Table of computed band gaps for crystals that contain iodine

We compute the band gaps of 7 crystals that contain iodine with G0W0@PBE, using ABINIT, and collect the results in the table below. The geometries stem from an earlier relaxation at the LDA level. We obtain the mean atomic mass from the chemical formula, not from the calculations.

```
crystal                    mean atomic mass (u)  band gap (eV)
Na3ICl2 (P-6m2)                              44          4.628
K3ICl2 (P-6m2)                               53          5.662
CsKHI (P4mm)                                 75          5.078
Rb3ICl2 (P-6m2)                              76          5.728
CsPbI2Br (Pmmm)                             135          2.951
CsPbI2Br (P4/mmm)                           135          1.778
CsPbI3 (cubic perovskite)                   144          1.608
```

A larger band gap mostly goes with a lower mean atomic mass in this set. One exception is Rb3ICl2: its band gap is larger than that of Na3ICl2 (5.728 eV against 4.628 eV), yet its mean atomic mass is higher (76 u against 44 u). The table spans band gap values between 1.608 eV, for CsPbI3, and 5.728 eV, for Rb3ICl2. We split the table into the 3 crystals that contain lead and the others. Their mean band gap is 2.112 eV and 5.274 eV, respectively.